# Table of band gap and ionisation energy for films with (010) faces

We calculated the band gap and ionisation energy of 10 films with (010) faces with r2SCAN in GPAW 26.7.0. The results are collected in the table. Before these calculations, all structures had been relaxed with PBE.

\begin{tabular}{lrrrr}
\hline
crystal & crystal structure & film & band gap (eV) & ionisation energy (eV) \\
\hline
GaInS3(010) & Cm & 7.7 Å & 2.31 & 6.6 \\
Al3GaAs3P(010) & Cm & 4.0 Å & 2.25 & 5.9 \\
Al2Ga2InAs5(010) & Cm & 4.1 Å & 2.07 & 5.6 \\
AlGaSbAs(010) & Cm & 4.2 Å & 1.91 & 5.6 \\
GaAlP2(010) & Pmc2\_1 & 6.7 Å & 1.89 & 5.8 \\
Ga4SbAs2P(010) & Cm & 4.1 Å & 1.74 & 5.5 \\
Al2GaAsP2(010) & Imm2 & 17.8 Å & 1.32 & 5.6 \\
In4SbAsP2(010) & Cm & 8.7 Å & 1.23 & 5.2 \\
AlGa5As6(010) & Cm & 6.1 Å & 0.63 & 5.4 \\
LiBC5(010) & Amm2 & 11.5 Å & 0.33 & 5.3 \\
\hline
\end{tabular}

As a tendency, the band gap is larger for the crystals with a higher ionisation energy. GaAlP2(010) does not follow this tendency: its ionisation energy is higher than that of Al2Ga2InAs5(010) (5.8 eV compared with 5.6 eV), yet its band gap is smaller (1.89 eV compared with 2.07 eV).